## Results for crystals that contain oxygen: elastic constant C13, elastic constant C44 and volume per atom

The table lists the elastic constant C13, elastic constant C44 and volume per atom of 12 crystals that contain oxygen, calculated with PET-OMat-S in UPET.

| crystal | structure | C13 (GPa) | C44 (GPa) | volume per atom (Å³) |
|---|---|---|---|---|
| MoTeO6 | P4/mmm | 4.5 | 90.1 | 13.90 |
| ScBBi2O6 | R3 | 33.9 | 18.6 | 14.44 |
| PrMnSO2 | P4/mmm | 50.2 | 29.5 | 15.14 |
| ReTcO6 | P4/mmm | 52.6 | 68.6 | 13.40 |
| Li2NbZnO4 | P-6m2 | 59.8 | 62.2 | 11.51 |
| Hf4In2BO | P-3m1 | 80.3 | 60.0 | 18.24 |
| CaFe2PbO6 | P4/mmm | 87.4 | 81.0 | 11.69 |
| HfFeO3 | R-3 | 95.1 | 11.2 | 12.11 |
| Sc2FeNiO6 | R3 | 95.9 | 53.5 | 10.99 |
| Ti2ZnNiO6 | R3 | 103.7 | 53.4 | 10.53 |
| LuFeNiO4 | R3m | 107.8 | 67.2 | 12.30 |
| Ru2O3 | R-3c | 193.7 | 128.8 | 10.71 |

Across the table, the volume per atom says little about the elastic constant C44. The elastic constant C44 ranges from 11.2 GPa for HfFeO3 to 128.8 GPa for Ru2O3.